For 9 point defects in crystals that contain carbon, PBEsol calculations in Quantum ESPRESSO yield the density of states near the Fermi level and maximum shift of a host atom shown in the table.

| crystal | crystal structure | defect | DOS within 0.4 eV of the Fermi level (states/eV per atom) | max. shift of a host atom (Å) |
|---|---|---|---|---|
| Nb4CN3 | Fmm2 | N vacancy (site 2 of 2), cell of 23 atoms | 0.3 | 0.03 |
| TaC | P6_3mc | Ta vacancy (site 1 of 2), cell of 31 atoms | 0.4 | 0.09 |
| Zr6CN5 | P-3m1 | Zr vacancy (site 2 of 3), cell of 35 atoms | 0.3 | 0.12 |
| ZrTa3C4 | Pm-3m | C vacancy (next to 4 Ta and 2 Zr), cell of 31 atoms | 0.3 | 0.13 |
| ZrHfCN | R3m | Hf vacancy, cell of 27 atoms | 0.2 | 0.15 |
| VC | rock salt | H interstitial, cell of 33 atoms | 0.5 | 0.15 |
| Si2GeC | R3m | O interstitial, cell of 29 atoms | 0.1 | 0.22 |
| Si8GeC7 | Cm | C vacancy (site 1 of 7), cell of 31 atoms | 0.1 | 0.33 |
| V2C | CdI2 type | O interstitial, cell of 28 atoms | 0.5 | 2.15 |

We see no clear trend linking the maximum shift of a host atom to the density of states near the Fermi level in these data. At 2.15 Å, the maximum shift of a host atom of the O interstitial in V2C is the largest in the set. The N vacancy in Nb4CN3 has the smallest, 0.03 Å.